## Crystals of space group I-42m compared by effective electron mass and minimum direct gap

Below are 6 crystals of space group I-42m with their effective electron mass and minimum direct gap, as calculated using VASP 6.6.1 with LDA. The crystal structures had been relaxed with PBEsol before these calculations.

```
crystal    electron mass (mₑ)  minimum direct gap (eV)
ZrHf3Se8                 0.16                     0.65
ZrHf3S8                  0.21                     1.04
LaYSc2O6                 0.99                     3.22
LaYAl2O6                 0.64                     3.58
NaLaHf2O6                1.18                     4.01
ZrHf3O8                  0.78                     4.29
```

Minimum direct gap and effective electron mass tend to rise together here, with some exceptions. Against the tendency, LaYAl2O6 shows a larger minimum direct gap than LaYSc2O6 (3.58 eV vs. 3.22 eV), while its effective electron mass is smaller (0.64 mₑ vs. 0.99 mₑ). Each step in ZrHf3O8 4.29 eV, ZrHf3S8 1.04 eV, ZrHf3Se8 0.65 eV swaps one element for a heavier member of the same group, and each step lowers the minimum direct gap. Not all of these crystals are known to be makeable. Calculations of this kind do not settle the question, and some exist only on paper.